## Calculated ionisation energy, minimum direct gap and electron affinity of films with (10-10) faces that contain carbon

The following table gives calculated values of ionisation energy, minimum direct gap and electron affinity for 6 films with (10-10) faces that contain carbon. All values were obtained with HSE06@PBE in GPAW. These calculations start from structures that had already been relaxed with PBEsol.

```
crystal             crystal structure                     film  ionisation energy (eV)  minimum direct gap (eV)  electron affinity (eV)
SiC(10-10)                     P6_3mc          8.0 Å, H-capped                     5.6                      3.8                   1.868
Al6SeC3S2(10-10)                    –  10 Å, Al at the surface                     5.3                      2.4                   2.884
Al5InSeC3S2(10-10)                  –  10 Å, In at the surface                     5.0                      1.8                   3.314
GeC(10-10)                   wurtzite         11.2 Å, H-capped                     4.9                      3.5                   1.385
BaP2C(10-10)                     R-3m                    7.5 Å                     4.7                      1.6                   3.156
ZrSiC2(10-10)                  P6_3mc                   14.3 Å                     3.5                      0.9                   2.805
```

The minimum direct gap and the ionisation energy rise together in most cases, though not in every pair of crystals. One departure concerns GeC(10-10) and Al6SeC3S2(10-10). With a minimum direct gap of 3.5 eV, GeC(10-10) exceeds Al6SeC3S2(10-10) (2.4 eV), while its ionisation energy, at 4.9 eV, is lower than that of Al6SeC3S2(10-10), at 5.3 eV.